## Crystals that contain hafnium: Young's modulus, longitudinal speed of sound, Poisson's ratio and basal-plane phonon-limited resistivity at 300 K

This table contains calculated values of Young's modulus, longitudinal speed of sound, Poisson's ratio and basal-plane phonon-limited resistivity at 300 K for 16 crystals that contain hafnium. The calculations used PBEsol and were carried out in the unnamed code.

```
crystal     structure  Young's modulus (GPa)  longitudinal speed of sound (km/s)  Poisson's ratio  basal-plane phonon-limited resistivity at 300 K (μΩ cm)
ZrHfSiGe       P4/mmm                    130                                4.85            0.324                                                       35
Hf2AlC           R-3m                    233                                5.13            0.221                                                       12
Zr2HfC       P6_3/mmc                    193                                5.19            0.252                                                       27
ZrHf3Al2C2       P3m1                    257                                5.65            0.195                                                       12
Hf2TaC2N         P3m1                    472                                6.26            0.222                                                       28
HfMoN2           P312                    476                                6.96            0.247                                                       59
HfTi2TaN4       I-4m2                    457                                7.26            0.252                                                       24
ZrHfNb2N4        P3m1                    427                                7.39            0.264                                                       65
ZrHfTiN3         P3m1                    426                                7.42            0.243                                                       17
HfTaNb2C4      P4/mmm                    534                                7.42            0.212                                                       19
Zr2HfC2N         P3m1                    451                                7.46            0.199                                                       10
Zr2HfTiN4      P4/mmm                    424                                7.64            0.245                                                       17
HfNb3N4         P-6m2                    496                                7.68            0.245                                                       18
Zr2HfAlN4       I-4m2                    426                                7.69            0.230                                                       11
HfTi2N3        I4/mmm                    449                                7.79            0.234                                                       20
HfTi2C3        I4/mmm                    448                                7.93            0.207                                                       22
```

Basal-plane phonon-limited resistivity at 300 K ranges from 10 μΩ cm for Zr2HfC2N to 65 μΩ cm for ZrHfNb2N4. In general, where the basal-plane phonon-limited resistivity at 300 K is higher, the Poisson's ratio is higher too. Compare Hf2TaC2N (basal-plane phonon-limited resistivity at 300 K 28 μΩ cm, Poisson's ratio 0.222) with Zr2HfTiN4 (basal-plane phonon-limited resistivity at 300 K 17 μΩ cm, Poisson's ratio 0.245). Here the crystal with the higher basal-plane phonon-limited resistivity at 300 K has the lower Poisson's ratio. Another exception occurs for HfTi2C3 relative to ZrHfTiN3. Basal-plane phonon-limited resistivity at 300 K: 22 μΩ cm for HfTi2C3, 17 μΩ cm for ZrHfTiN3, so the basal-plane phonon-limited resistivity at 300 K of HfTi2C3 is higher. Poisson's ratio: 0.207 for HfTi2C3, 0.243 for ZrHfTiN3, so the Poisson's ratio of HfTi2C3 is lower.